Crystals of two elements: bulk modulus and formation energy

Below are the bulk modulus and formation energy of 17 crystals of two elements. They were calculated, not measured. The method was r2SCAN, and the program was the unnamed code.

```
crystal	bulk modulus (GPa)	formation energy (eV/atom)
SnB3 (R-3m)	134	0.556
LiHf2 (I4/mmm)	48	0.167
TaGe (rock salt)	164	0.084
CoGe2 (rutile)	120	0.057
AuPt7 (Fm-3m)	256	0.027
ZrAg (P4/mmm)	107	0.001
VAu3 (Cu3Au type)	131	0.000
MoC (WC type)	364	-0.217
Ta2Re3 (R-3m)	310	-0.251
SrAl2 (cubic Laves)	52	-0.292
TiH2 (I4/mmm)	149	-0.550
TiIr3 (I4/mmm)	314	-0.644
Al2Ru (Cmcm)	180	-0.688
Al2Pt (I4/mmm)	160	-0.758
IrO2 (rutile)	299	-0.948
ThAs2 (P4/nmm)	97	-1.222
ScTe (NiAs type)	67	-1.362
```

Sorting the crystals by formation energy does not put them in any clear order of bulk modulus. No crystal in the table exceeds the bulk modulus of MoC, which is 364 GPa. None falls below that of LiHf2, which is 48 GPa.